**Table of formation energy, volume per atom and maximum zone-centre phonon frequency without LO shift for crystals that contain mercury**

This table holds calculated formation energy, volume per atom and maximum zone-centre phonon frequency without LO shift for 10 crystals that contain mercury. The method is PBE+D3(BJ), and the program is Quantum ESPRESSO 7.5. Unlike the other columns, the mean atomic mass is taken from the formula alone.

| crystal | structure | formation energy (eV/atom) | mean atomic mass (u) | volume per atom (Å³) | max. phonon at Γ, no LO shift (cm⁻¹) |
|---|---|---|---|---|---|
| HgO | Pnma | −0.334 | 108.3 | 16.915 | 577.1 |
| HgS | P3_221 | −0.242 | 116.3 | 23.714 | 327.0 |
| Hg3SeS2 | C2 | −0.207 | 124.1 | 24.611 | 323.1 |
| CdHgBr4 | P-4m2 | −0.828 | 105.4 | 33.146 | 188.3 |
| CdHgI2Br2 | Pmm2 | −0.754 | 121.1 | 36.656 | 172.3 |
| HgPbSe2 | R3m | −0.149 | 141.4 | 31.877 | 168.4 |
| HgPbTeSe | P6_3mc | −0.081 | 153.6 | 35.113 | 158.1 |
| CdHgI4 | C2/m | −0.691 | 136.8 | 35.947 | 122.8 |
| Cs2HgSe | Heusler | −0.801 | 136.3 | 39.100 | 77.7 |
| Cs2HgTe | Heusler | −0.777 | 148.5 | 43.931 | 72.8 |

Crystals with a higher maximum zone-centre phonon frequency without LO shift mostly have a smaller volume per atom. CdHgI2Br2 and HgPbTeSe go against this. CdHgI2Br2 has the higher maximum zone-centre phonon frequency without LO shift, 172.3 cm⁻¹ to 158.1 cm⁻¹, while its volume per atom of 36.656 Å³ is larger than the 35.113 Å³ of HgPbTeSe. The maximum zone-centre phonon frequency without LO shift ranges from 72.8 cm⁻¹ for Cs2HgTe up to 577.1 cm⁻¹ for HgO.